## Calculated density, lattice parameter a, Fermi velocity and formation energy across crystals of space group P-3m1 that contain tin

The table below lists the density, lattice parameter a, Fermi velocity and formation energy of 9 crystals of space group P-3m1 that contain tin, all calculated with optB86b-vdW in VASP 6.6.1.

```
crystal  density (g/cm³)  a (Å)  mean Fermi velocity (×10⁵ m/s)  formation energy (eV/atom)
ZnNiSn2            7.812   4.20                           8.735                     -0.1807
AgPdSn2            8.722   4.19                           9.748                     -0.2705
CuPdSn2            8.682   4.10                          10.040                     -0.2982
AgPtSn2           10.313   4.21                           8.719                     -0.3089
CuPtSn2           10.456   4.16                           9.075                     -0.3458
AuPtSn2           12.090   4.24                           7.391                     -0.3817
NiPdSn2            8.979   4.02                           7.368                     -0.4122
NiPtSn2           10.869   4.06                           8.180                     -0.4696
PdPtSn2           11.022   4.12                           8.673                     -0.5718
```

The table spans formation energy values from -0.5718 eV/atom for PdPtSn2 up to -0.1807 eV/atom for ZnNiSn2. Crystals with a higher density tend to have a lower formation energy, though there are exceptions.

Exceptions exist. For CuPtSn2, the density is 10.456 g/cm³ and the formation energy -0.3458 eV/atom, for NiPdSn2 they are 8.979 g/cm³ and -0.4122 eV/atom, so the density of CuPtSn2 is higher while its formation energy is higher. Likewise, the density of AuPtSn2 (12.090 g/cm³) is higher than that of NiPtSn2 (10.869 g/cm³), yet the formation energy of AuPtSn2 is higher, at -0.3817 eV/atom against -0.4696 eV/atom. The 5 crystals that contain platinum have a mean formation energy of -0.4156 eV/atom. The rest average -0.2904 eV/atom.